# Results for crystals that contain oxygen: band gaps

The table gives band gaps of 8 crystals that contain oxygen. These are calculated values, obtained with PBE in FLEUR. Mean atomic mass is included for reference. It is derived from the formula alone. Some of these crystals exist only on paper. Calculations like these do not show which ones can be made.

| crystal | mean atomic mass (u) | band gap (eV) |
|---|---|---|
| ScAlO3 (Pnma) | 24.0 | 4.61 |
| SrFeNO2 (P4/mmm) | 37.9 | 0.00 |
| Sr2NbAgO6 (Fm-3m) | 47.2 | 0.00 |
| MnIn2O4 (spinel) | 49.8 | 0.20 |
| LuYO3 (I4/mcm) | 62.4 | 1.94 |
| InAgO2 (R-3m) | 63.7 | 0.20 |
| YCd4BiO4 (P4/mmm) | 81.2 | 0.00 |
| BeAu4O6 (R-3m) | 81.2 | 0.44 |

No clear link between the band gap and the mean atomic mass appears in these results.